## Gap between filled and empty levels and maximum atomic spin moment of point defects in crystals that contain silicon

What follows are calculated gap between filled and empty levels and maximum atomic spin moment for 8 point defects in crystals that contain silicon. I did the calculations in SIESTA 5.4.2 at the LDA level. I should mention that the geometries were relaxed beforehand with PBEsol.

| crystal | crystal structure | defect | gap between filled and empty levels (eV) | max. spin moment of an atom (μB) |
|---|---|---|---|---|
| Ru4SiPb3 | R3 | Si vacancy, cell of 31 atoms | 0.000 | 0.00 |
| HfSiO4 | I4_1/amd | K-doped, cell of 48 atoms | 0.000 | 0.16 |
| SnSiO4 | I-4 | Sb-doped, cell of 30 atoms | 0.000 | 0.16 |
| SiO2 | C2 | 12.5% Sb | 0.480 | 0.38 |
| MgZnSi2N4 | Pc | Mg vacancy, cell of 31 atoms | 0.000 | 0.38 |
| Hf3Si3N8 | R3 | Hf vacancy, cell of 27 atoms | 0.043 | 0.52 |
| Si3N4 | P6_3/m | C-doped, cell of 28 atoms | 0.146 | 0.65 |
| Zr2SiGeO8 | I-4 | Ta-doped, cell of 24 atoms | 0.137 | 0.66 |

As far as I can see, maximum atomic spin moment and gap between filled and empty levels tend to rise together here. Compare Ta-doped Zr2SiGeO8 with SiO2 with 12.5% Sb. The maximum atomic spin moment of Ta-doped Zr2SiGeO8 is 0.66 μB, that of SiO2 with 12.5% Sb 0.38 μB, but the gap between filled and empty levels of Ta-doped Zr2SiGeO8, 0.137 eV, is smaller than that of SiO2 with 12.5% Sb, 0.480 eV.